## Table of crystals of space group P6_3/m with lattice parameter c, mean nearest-neighbour distance, elastic constant C44 and elastic constant C11

The table lists lattice parameter c, mean nearest-neighbour distance, elastic constant C44 and elastic constant C11 for 7 crystals of space group P6_3/m. I calculated all values with PET-OMAD-S in UPET 0.3.1.

| crystal | c (Å) | mean nearest-neighbour distance (Å) | C44 (GPa) | C11 (GPa) |
|---|---|---|---|---|
| LaCl3 | 4.3822 | 2.96 | 14.68 | 42.65 |
| InMo3Te3 | 4.5483 | 2.83 | 25.02 | 46.51 |
| Si3Sb4 | 4.1702 | 2.63 | 15.77 | 43.53 |
| InMo3S3 | 4.4355 | 2.55 | 29.38 | 36.40 |
| Sn3P4 | 4.0236 | 2.52 | 16.26 | 56.45 |
| Ge3N4 | 3.0840 | 1.84 | 64.47 | 293.04 |
| Si3N4 | 2.9134 | 1.74 | 83.83 | 394.87 |

Of all entries, Si3N4 has the highest elastic constant C44 (83.83 GPa) and LaCl3 the lowest (14.68 GPa). A larger mean nearest-neighbour distance tends to go with a lower elastic constant C44, though not in every case. InMo3Te3 and Si3Sb4 go against this. InMo3Te3 has the larger mean nearest-neighbour distance (2.83 Å against 2.63 Å), yet its elastic constant C44 is higher: 25.02 GPa against 15.77 GPa.